## Crystals of three elements and their density and mean nearest-neighbour distance

SevenNet-l3i5 calculations performed in SevenNet provide the density and mean nearest-neighbour distance of the 9 crystals of three elements collected here. The mean atomic mass is not a result of the calculations but follows directly from the chemical formula.

```
crystal,structure,mean atomic mass (u),density (g/cm³),mean nearest-neighbour distance (Å)
CdSiN2,P3m1,42.13,5.67,1.84
Li2BrCl,P3m1,32.31,2.28,2.44
AuPdSn4,P4/mmm,129.71,8.64,2.86
In8PN7,Cm,65.47,6.33,2.21
Ca2CuO3,Immm,31.95,4.14,2.06
AlBP2,P-4m2,24.93,2.79,2.05
VAl2Ge,P4/mmm,44.38,4.91,2.75
La3TaO7,Cmmm,64.52,6.87,2.17
LiGa2Ni,Heusler,51.27,6.57,2.56
```

AuPdSn4 and Li2BrCl mark the two ends of the density range, at 8.64 g/cm³ and 2.28 g/cm³ respectively. A higher mean atomic mass is, for most entries, accompanied by a higher density.

The trend does not hold for Li2BrCl and Ca2CuO3. Although the mean atomic mass of Li2BrCl, 32.31 u, is higher than that of Ca2CuO3, 31.95 u, the density of Li2BrCl (2.28 g/cm³) is lower than that of Ca2CuO3 (4.14 g/cm³). The volume per atom is 23.5 Å³ for Li2BrCl and 12.8 Å³ for Ca2CuO3. This difference is sufficient to make Li2BrCl the less dense crystal even though its atoms are heavier, as density is the ratio of mean atomic mass to volume per atom.